### Table of ionisation energy, minimum direct gap and electron affinity for films that contain oxygen

7 films that contain oxygen with their ionisation energy, minimum direct gap and electron affinity, calculated with vdW-DF2 in SIESTA 5.4.2. Before these calculations, all structures were relaxed with PBE.

| crystal | crystal structure | film | ionisation energy (eV) | minimum direct gap (eV) | electron affinity (eV) |
|---|---|---|---|---|---|
| SiGeO4(110) | C222_1 | 5.1 Å | 8.720 | 4.1 | 4.7 |
| KCaCO3F(11-20) | P-6m2 | 7.7 Å | 5.886 | 3.8 | 2.1 |
| LiNbO3(10-11) | R-3 | 8.7 Å | 7.583 | 3.6 | 4.0 |
| BaSeO4(100) | Pnma | 13.7 Å | 5.758 | 3.4 | 2.4 |
| MgTi2O5(001) | Cmcm | 10.1 Å | 6.231 | 2.5 | 4.1 |
| TiGeO4(010) | Cmmm | 13.0 Å | 8.025 | 1.3 | 6.7 |
| GeSnO4(010) | Cmmm | 10.0 Å | 7.384 | 0.7 | 6.7 |

On the whole, the larger the electron affinity, the higher the ionisation energy. Against the trend, GeSnO4(010) has a larger electron affinity than SiGeO4(110), 6.7 eV against 4.7 eV, while its ionisation energy of 7.384 eV is lower than the 8.720 eV of SiGeO4(110).